Crystals that contain rubidium: band gaps

For 9 crystals that contain rubidium, the table gives the band gaps calculated with PBEsol in VASP. PBE was used beforehand to relax the crystal structures. The mean atomic mass is not a calculated result but follows from the formula.

```
crystal,band gap (eV),mean atomic mass (u)
RbBi2 (cubic Laves),0.000,167.8
Rb4CuSbBr3 (P-6m2),0.000,85.2
Rb5Au3 (P3m1),0.000,127.3
RbYAg8 (C2/m),0.000,103.7
RbCuTe (P4/nmm),0.513,92.2
Rb2SnO2 (P2_12_12_1),2.169,64.3
Cs3RbCl4 (Cmmm),4.768,78.2
RbSrCl3 (Cmcm),4.986,55.9
Rb2SnF6 (P-3m1),5.193,44.8
```

The table shows a tendency for a larger band gap to go along with a lower mean atomic mass. One exception is RbCuTe: its band gap is larger than that of Rb4CuSbBr3 (0.513 eV against 0.000 eV), yet its mean atomic mass is higher (92.2 u against 85.2 u).